## Calculated maximum shift of a host atom and outward shift of the neighbours of point defects in crystals that contain silicon

For 10 point defects in crystals that contain silicon, the maximum shift of a host atom and outward shift of the neighbours below were calculated with PBEsol in the unnamed plane-wave code.

```
crystal	crystal structure	defect	max. shift of a host atom (Å)	mean outward shift of neighbours (Å)
SiGe7Sn2	Cm	Sn vacancy (next to 3 Ge and 1 Si), cell of 29 atoms	0.629	-0.491
SiGe	R-3m	Ge-on-Si antisite, cell of 64 atoms	0.039	0.039
Si2Ge3SnN8	Pm	Sn-on-Si antisite (site 2 of 2), cell of 42 atoms	0.478	0.243
Ca6SiBiN2	Fm-3m	Bi-on-Si antisite, cell of 40 atoms	0.054	0.054
Si3SnC4	P3m1	Si-on-C antisite (site 3 of 4), −1.5% biaxial strain in the (0001) plane, cell of 32 atoms	0.289	0.220
LaSi	Pnma	La vacancy, cell of 31 atoms	0.092	0.037
Rh3Si2	P-3m1	Rh vacancy (11-fold site), −1% biaxial strain in the (0001) plane, cell of 29 atoms	0.214	-0.059
Si2Ge	Cm	Si-on-Ge antisite (site 3 of 3), cell of 36 atoms	0.040	-0.036
CeCo2Si2	I4/mmm	Si vacancy, cell of 24 atoms	0.093	0.029
Si3Ge4Sn	P-43m	Sn vacancy, cell of 31 atoms	0.329	-0.329
```

The outward shift of the neighbours gives no clear guide to the maximum shift of a host atom here. The outward shift of the neighbours ranges from -0.491 Å for the Sn vacancy in SiGe7Sn2 to 0.243 Å for the Sn-on-Si antisite in Si2Ge3SnN8.